## Films that contain aluminium: ionisation energy and minimum direct gap

Below are 14 films that contain aluminium with their ionisation energy and minimum direct gap. The values come from LDA calculations run in GPAW. The structures come from an earlier relaxation with r2SCAN.

```
crystal               crystal structure                     film  ionisation energy (eV)  minimum direct gap (eV)
Al4Sb2AsP(010)                       Cm                    8.3 Å                   5.179                    1.220
AlPO4(110)                       C222_1                   10.2 Å                   8.342                    5.228
AlAs(001)                          Pa-3                   13.9 Å                   5.497                    1.044
Al2Ga3SbAs3N3(10-10)               P31m                   15.4 Å                   4.648                    0.431
Al2AsP(11-20)                       R3m                    7.9 Å                   5.722                    1.536
Al5GaN6(10-10)                     P31m                   14.1 Å                   6.100                    3.007
AlGa2As3(100)                      Imm2                    4.0 Å                   5.597                    1.805
Al2InSb3(010)                      Imm2                   20.0 Å                   4.730                    0.898
InAlSb2(11-20)                     P3m1                    8.9 Å                   5.131                    1.243
AlIn2Sb3(11-20)                    P3m1                    9.1 Å                   4.763                    0.996
Al3SbAs2(110)                         –  12 Å, Sb at the surface                   4.787                    0.955
AlGa2InP4(010)                       Cm                    9.8 Å                   5.627                    1.619
AlGaInP3(010)                        Cm                    3.9 Å                   5.886                    2.035
Al3As2P(110)                          –   12 Å, P at the surface                   5.436                    1.525
```

Where the minimum direct gap is larger, the ionisation energy is mostly higher too. AlGa2As3(100) and Al2AsP(11-20) go against this. Although AlGa2As3(100) has the larger minimum direct gap of the two (1.805 eV and 1.536 eV), its ionisation energy of 5.597 eV is lower than the 5.722 eV of Al2AsP(11-20).